This table holds calculated formation energy, density and lattice parameter a for 16 crystals of space group Pmmm that contain niobium. The method is PET-MAD-S 1.6, and the program is UPET.

| crystal | formation energy (eV/atom) | density (g/cm³) | a (Å) |
|---|---|---|---|
| ScNbH2 | -0.36 | 5.0 | 3.0607 |
| Hf2NbVSi4 | -0.31 | 8.0 | 3.6614 |
| Zr2NbVSi4 | -0.35 | 5.6 | 3.7002 |
| Ta3NbC4 | -0.73 | 12.7 | 3.1596 |
| TiTa2NbAl12 | -0.42 | 5.5 | 3.8308 |
| Zr2TaNbSi4 | -0.38 | 6.9 | 3.7085 |
| NbVSi2 | -0.26 | 5.8 | 3.4632 |
| Ti2NbVSi4 | -0.41 | 5.1 | 3.5045 |
| HfNbSiGe | -0.34 | 9.0 | 3.7266 |
| Ti6Nb2Si7Ge | -0.46 | 5.1 | 3.5793 |
| Ti2NbRu4Mo | -0.43 | 9.6 | 3.0422 |
| ZrHfNb2Si4 | -0.38 | 7.0 | 3.7101 |
| Zr5Nb | 0.12 | 6.7 | 3.1077 |
| Nb2AlCu | -0.12 | 7.4 | 2.8346 |
| Ta5NbC6 | -0.73 | 13.3 | 3.1576 |
| NbPtSi2 | -0.51 | 9.8 | 3.3659 |

- The lattice parameter a ranges from 2.8346 Å for Nb2AlCu up to 3.8308 Å for TiTa2NbAl12.
- Knowing the density of a crystal in this table tells us little about its lattice parameter a.
- The lattice parameter a does not change monotonically down the group: Ti2NbVSi4 3.5045 Å, Zr2NbVSi4 3.7002 Å, Hf2NbVSi4 3.6614 Å.